# A look at band gap and volume per atom in crystals that contain tellurium

For 11 crystals that contain tellurium, we calculated the band gap and volume per atom with WC, using Quantum ESPRESSO, and gathered the results in the table. The mean atomic mass is simply worked out from the formula, not calculated like the other properties.

```
crystal,structure,band gap (eV),volume per atom (Å³),mean atomic mass (u)
NiTe2,CdI2 type,0.000,22.09,104.63
PdTe2,CdI2 type,0.000,24.15,120.54
Zn2TeSe,P3m1,0.397,25.16,84.33
MgTe,rock salt,0.511,25.89,75.95
ZnTe,zinc blende,1.238,27.94,96.49
YTe,rock salt,0.000,28.22,108.25
CaTe,rock salt,1.375,31.20,83.84
LaTe,rock salt,0.000,32.72,133.25
MgTe,zinc blende,2.343,33.51,75.95
CdTe,zinc blende,0.612,34.44,120.00
HgTe,zinc blende,0.000,34.94,164.09
```

Swap one element for the next one down its group, and the band gap goes down every time: ZnTe 1.238 eV, CdTe 0.612 eV, HgTe 0.000 eV. Crystals with a larger band gap tend to have a lower mean atomic mass, though not in every case. The trend does not hold for ZnTe and MgTe (rock salt). With 1.238 eV against 0.511 eV, ZnTe is the one whose band gap is larger, but its mean atomic mass is higher (96.49 u against 75.95 u).